For this part of the report, 10 crystals with the diamond structure were calculated with PBEsol in the unnamed plane-wave code, and their volume per atom and density are given in the table.

| crystal | volume per atom (Å³) | density (g/cm³) |
|---|---|---|
| Be | 14.5 | 1.0 |
| Rb | 120.2 | 1.2 |
| Cs | 148.9 | 1.5 |
| S | 22.9 | 2.3 |
| As | 27.2 | 4.6 |
| Ga | 23.8 | 4.8 |
| In | 35.4 | 5.4 |
| Co | 15.5 | 6.3 |
| Pb | 41.3 | 8.3 |
| Re | 21.9 | 14.1 |

Cs came out with the largest volume per atom, 148.9 Å³, and Be with the smallest volume per atom, 14.5 Å³. No clear relation between volume per atom and density could be seen in this table. Each density followed from the mean atomic mass divided by the volume per atom. Since the masses were in u and the volumes in Å³, the values were multiplied by 1.6605 to get g/cm³.